The following data cover 9 crystals that contain magnesium. Their elastic constant C33, formation energy and elastic constant C44 were calculated with PET-OMat-S, using UPET 0.3.1.

| crystal | structure | C33 (GPa) | formation energy (eV/atom) | C44 (GPa) |
|---|---|---|---|---|
| K2Mg2BiSb | P4mm | 30.1 | −0.52 | 10.2 |
| Mg6CuAu | P4/mmm | 47.9 | −0.16 | 37.2 |
| Mg3HgTe3Se | R3m | 59.5 | −0.75 | 10.7 |
| Mg2Cd2TeSe3 | R3m | 70.2 | −0.85 | 12.5 |
| Mg5Zn3Se7S | R3m | 89.0 | −1.06 | 15.7 |
| Mg3V2As3 | R32 | 102.7 | −0.04 | 33.0 |
| Mg2Be2TeSe3 | R3m | 115.2 | −0.77 | 17.9 |
| Mg2Co | CdI2 type | 120.4 | 0.24 | 18.7 |
| MgTiN2 | P3m1 | 394.8 | −1.23 | 6.2 |

The highest formation energy in the table belongs to Mg2Co, at 0.24 eV/atom, and the lowest to MgTiN2, at −1.23 eV/atom. There is a general tendency for a higher formation energy to be accompanied by a higher elastic constant C44. One departure from the tendency involves K2Mg2BiSb and Mg5Zn3Se7S. Although K2Mg2BiSb has the higher formation energy of the two, at −0.52 eV/atom against −1.06 eV/atom, its elastic constant C44 of 10.2 GPa is lower than the 15.7 GPa of Mg5Zn3Se7S. The 4 crystals that contain selenium have a mean formation energy of −0.86 eV/atom, against −0.34 eV/atom for the rest. Whether every crystal listed here can actually be made is not established by these calculations. Some are known only on paper.